# Effective hole mass and band gap of crystals that contain oxygen

Listed here are 8 crystals that contain oxygen together with their effective hole mass and band gap. The calculations used WC as implemented in FLEUR. The crystal structures were relaxed beforehand with PBE.

```
crystal	hole mass (mₑ)	band gap (eV)
Si3GeO8 (Cmmm)	1.32	3.502
Li2TaSbO6 (R-3)	2.22	2.885
ZrTiPb2O6 (I4/m)	0.75	2.102
LuBiO3 (P3m1)	0.55	1.827
HfSiO4 (Cmmm)	1.80	1.781
AlGaIn2O6 (P-6m2)	1.89	1.538
GaBiO3 (P6_3/mmc)	1.30	1.363
Ge3SnO8 (Cmmm)	1.40	0.767
```

The largest band gap in the table belongs to Si3GeO8, at 3.502 eV, and the smallest to Ge3SnO8, at 0.767 eV. In this table, band gap and effective hole mass show no clear relation.